**Crystals of four elements compared by volume per atom, effective hole mass and effective electron mass**

Below are 12 crystals of four elements. For each, the table gives volume per atom, effective hole mass and effective electron mass, calculated with PBEsol in VASP.

```
crystal      structure  volume per atom (Å³)  hole mass (mₑ)  electron mass (mₑ)
Ga3In3AsP5          Cm                  23.1             0.1               0.060
AlGaTlP3          Imm2                  22.3             0.2               0.084
Zn3Cd2HgS6        P3m1                  22.0             0.4               0.116
ScInCd3O6          R3m                  14.7             1.1               0.153
ZnCdGeO4          Imma                  11.7             1.1               0.191
AlCdNO          Pmc2_1                  12.8             1.1               0.208
YAl3In2N6           Cm                  13.1             1.4               0.210
ZnAlGaS4           I-4                  20.4             0.5               0.254
ScTa2AgO7       P4/mmm                  13.8             1.2               0.533
CaZr2PbO6         Cmmm                  13.5             0.5               0.641
SrHf2PbO6     P4_2/mcm                  13.5             0.6               0.687
K6Au2Si3Ge5         Pm                  29.2             0.5               0.730
```

- Look at effective hole mass and volume per atom side by side. A larger effective hole mass usually comes with a smaller volume per atom.
- Take ScInCd3O6 and CaZr2PbO6. ScInCd3O6 has the larger effective hole mass, 1.1 mₑ against 0.5 mₑ. But its volume per atom is larger, 14.7 Å³ against 13.5 Å³.
- Of the crystals listed, 6 contain oxygen. On average their volume per atom is 13.3 Å³, against 21.7 Å³ for the rest.
- Volume per atom spans from 11.7 Å³ for ZnCdGeO4 to 29.2 Å³ for K6Au2Si3Ge5. So K6Au2Si3Ge5 has the largest volume per atom and ZnCdGeO4 the smallest volume per atom.